Crystals that contain dysprosium: computed net spin moment per atom outside the frozen 4f shells and formation energy

The table lists 9 crystals that contain dysprosium. For each, the net spin moment per atom outside the frozen 4f shells and formation energy come from PBE+U calculations run in VASP.

| crystal | net moment per atom, without frozen 4f (μB) | formation energy (eV/atom) |
|---|---|---|
| Eu3Dy2Rh3 (P6_3/mcm) | 2.7 | -0.446 |
| GdDyNi2 (Pm) | 1.8 | -0.417 |
| EuDy2S4 (Pnma) | 1.0 | -2.409 |
| Eu3Dy5Ga3Co (P6_3mc) | 1.9 | -0.234 |
| Eu4DyCd24 (I-43m) | 1.0 | -0.201 |
| DyVO3 (Pnma) | 0.0 | -3.306 |
| DyMnO3 (P6_3cm) | 0.8 | -3.067 |
| SmDyV2O6 (Pmc2_1) | 0.0 | -3.280 |
| DyCoO3 (Pnma) | 0.0 | -2.657 |

The formation energy is highest for Eu4DyCd24 (-0.201 eV/atom) and lowest for DyVO3 (-3.306 eV/atom). As a tendency, a higher formation energy goes with a larger net spin moment per atom outside the frozen 4f shells. Not every pair follows the tendency. Eu4DyCd24 has a higher formation energy than Eu3Dy2Rh3 (-0.201 eV/atom against -0.446 eV/atom), yet its net spin moment per atom outside the frozen 4f shells of 1.0 μB is smaller than the 2.7 μB of Eu3Dy2Rh3. The mean formation energy is -3.078 eV/atom for the 4 crystals that contain oxygen and -0.741 eV/atom for the remainder.